Below you'll find 11 crystals that contain bromine with their volume per atom, density of states near the Fermi level and band gap. These are calculated values. The method was vdW-DF-cx, run in SIESTA 5.4.2.

```
crystal           volume per atom (Å³)  DOS within 0.2 eV of the Fermi level (states/eV per atom)  band gap (eV)
WMoP2Br2 (P-6m2)                 18.37                                                        0.9            0.0
Ta4CBr (P4mm)                    16.86                                                        0.7            0.0
ScVBr6 (P-31m)                   28.87                                                        0.7            0.0
NbSbBr (P3m1)                    23.83                                                        0.7            0.0
VMoBr6 (P-31m)                   27.47                                                        0.6            0.0
VInP2Br2 (P-6m2)                 23.08                                                        0.6            0.0
NiSBr (Pmmn)                     19.04                                                        0.6            0.0
AlAuBrN (R3m)                    20.03                                                        0.5            0.0
AlCuBrN (R3m)                    16.64                                                        0.4            0.0
CoSBr (Pmmn)                     19.37                                                        0.3            0.0
YCBr (C2/m)                      21.20                                                        0.3            0.0
```

In this set, the density of states near the Fermi level doesn't follow the volume per atom in any clear direction. The 3 crystals that contain vanadium have a mean volume per atom of 26.47 Å³. The others average 19.42 Å³.